### Computed values of effective hole mass and band gap: crystals of space group C2 that contain oxygen

Values of effective hole mass and band gap are given for 18 crystals of space group C2 that contain oxygen. All were calculated with PBE in CP2K. The calculations used structures previously relaxed with PBEsol.

| crystal | hole mass (mₑ) | band gap (eV) |
|---|---|---|
| Al2In2S5O | 0.5 | 0.8 |
| ZrWBi2O8 | 0.7 | 2.1 |
| YScTi2O7 | 1.7 | 3.8 |
| Y2TaNbO8 | 1.9 | 3.6 |
| LaYTaNbO8 | 2.0 | 3.6 |
| LaYGe2O7 | 2.0 | 4.0 |
| LaLuTa2O8 | 2.1 | 4.0 |
| LaYTa2O8 | 2.1 | 4.0 |
| Si3CO8 | 2.1 | 6.4 |
| HfCdSi2O7 | 2.2 | 3.8 |
| Si3GeO8 | 2.2 | 4.9 |
| Mg2ZnCdW4O16 | 2.3 | 3.1 |
| ScInSi2O7 | 2.4 | 3.7 |
| YInSi2O7 | 2.4 | 3.7 |
| V2ZnO6 | 2.5 | 2.5 |
| Si2GeSnO8 | 3.1 | 3.5 |
| Si4GeSnO12 | 3.4 | 3.8 |
| Si3SnO8 | 3.5 | 3.6 |

Al2In2S5O has the smallest band gap in the table, at 0.8 eV. The largest band gap, 6.4 eV, is found for Si3CO8. The data give no consistent trend of effective hole mass with band gap. Among the 3 crystals that contain indium, the band gap averages 2.7 eV. The other crystals average 3.8 eV. Some of these crystals exist only on paper, and calculations of this kind do not show which of them can be made.